## Crystals of space group I-42d that contain nitrogen compared by density and mean nearest-neighbour distance

We calculated the density and mean nearest-neighbour distance of 7 crystals of space group I-42d that contain nitrogen. The method was HSE06, and the runs were done in VASP.

| crystal | density (g/cm³) | mean nearest-neighbour distance (Å) |
|---|---|---|
| CuSbN2 | 6.6 | 2.029 |
| CdGeN2 | 6.8 | 1.961 |
| MgGeN2 | 4.4 | 1.917 |
| CuAsN2 | 6.2 | 1.875 |
| CuPN2 | 5.3 | 1.757 |
| MgCN2 | 1.9 | 1.427 |
| ZnCN2 | 3.2 | 1.416 |

CuSbN2 has the largest mean nearest-neighbour distance here, 2.029 Å. ZnCN2 has the smallest, 1.416 Å. The mean nearest-neighbour distance and the density tend to move together. A larger mean nearest-neighbour distance usually comes with a higher density. There can be exceptions.

Compare CuSbN2 with CdGeN2. The mean nearest-neighbour distance is 2.029 Å for CuSbN2 and 1.961 Å for CdGeN2. The density is 6.6 g/cm³ for CuSbN2 and 6.8 g/cm³ for CdGeN2. So here the trend breaks, since the density of CuSbN2 is lower. Now follow one group down the periodic table: CuPN2 1.757 Å, CuAsN2 1.875 Å, CuSbN2 2.029 Å. Only one element changes. The mean nearest-neighbour distance rises at each step.